This table covers 6 crystals of space group Pmmm. It shows the lattice parameter b, band gap and density of each. The values were computed with revPBE+D3(BJ), using CP2K.

| crystal | b (Å) | band gap (eV) | density (g/cm³) |
|---|---|---|---|
| SrCa | 5.376 | 0.0 | 2.295 |
| Rb2GeSnIBr5 | 5.842 | 0.2 | 3.950 |
| Rb2SnPbIBr5 | 6.109 | 0.8 | 4.059 |
| Rb2CdSnIBr5 | 5.854 | 0.0 | 4.090 |
| CsPbI2Br | 5.903 | 2.1 | 4.917 |
| Si2GeSnO8 | 6.184 | 2.1 | 5.530 |

3 crystals contain rubidium. Their mean band gap is 0.3 eV. The mean for the others is 1.4 eV. Crystals with a larger band gap mostly have a larger lattice parameter b as well. This is a tendency, not a strict rule. An exception: Rb2GeSnIBr5 has a band gap of 0.2 eV, above the 0.0 eV of Rb2CdSnIBr5. Its lattice parameter b, 5.842 Å, is smaller than the 5.854 Å of Rb2CdSnIBr5.